Table of surface energy and mean nearest-neighbour distance, calculated with PET-OMat-S in UPET, covering 9 films with (11-20) faces that contain sulfur.

\begin{tabular}{lrrrr}
\hline
crystal & crystal structure & film & surface energy (J/m²) & mean nearest-neighbour distance (Å) \\
\hline
ZnSiCS(11-20) & R3m & 6.6 Å & 0.8 & 1.96 \\
Zn2SeS(11-20) & P3m1 & 9.9 Å & 0.3 & 2.36 \\
MnZnSO(11-20) & P3m1 & 3.6 Å & 0.4 & 2.01 \\
CdHgS2(11-20) & R3m & 8.3 Å & 0.2 & 2.51 \\
BaCa2S3(11-20) & P-3m1 & 8.3 Å & 0.7 & 2.79 \\
Zn2CdHgS4(11-20) & P3m1 & 8.0 Å & 0.2 & 2.38 \\
CrCuS2(11-20) & R3m & 5.2 Å & 0.6 & 2.25 \\
ZnHgS2(11-20) & P3m1 & 5.9 Å & 0.2 & 2.35 \\
InAgS2(11-20) & R-3m & 5.7 Å & 0.6 & 2.55 \\
\hline
\end{tabular}

BaCa2S3(11-20) has the largest mean nearest-neighbour distance, at 2.79 Å. ZnSiCS(11-20) has the smallest, at 1.96 Å. Plotted against the surface energy, the mean nearest-neighbour distance would show no clear pattern for these entries.